**Computed ionisation energy, electron affinity and minimum direct gap of sheets that contain selenium**

Here is a table of 6 sheets that contain selenium with their ionisation energy, electron affinity and minimum direct gap, all calculated with r2SCAN in VASP. For the structures themselves, a relaxation with r2SCAN+D3(BJ) was done first, and these calculations start from it.

```
crystal            form  ionisation energy (eV)  electron affinity (eV)  minimum direct gap (eV)
GeSn2Se6   single layer                     6.1                   5.465                      0.7
SnSeS      single layer                     6.5                   5.186                      1.5
Sn3Se4S2   single layer                     6.4                   5.181                      1.2
ZrHf4Se10      2 layers                     5.9                   5.026                      1.3
InSe           2 layers                     5.6                   3.796                      2.1
GeAsSe     single layer                     5.9                   3.673                      2.3
```

If you compare electron affinities and ionisation energies, the crystals with the larger electron affinities mostly also have the higher ionisation energies. The trend does not hold everywhere. GeSn2Se6 has a larger electron affinity than SnSeS (5.465 eV vs. 5.186 eV), and still its ionisation energy (6.1 eV) is lower than that of SnSeS (6.5 eV). At the top end of the ionisation energy column sits SnSeS with 6.5 eV. At the bottom end sits InSe with 5.6 eV.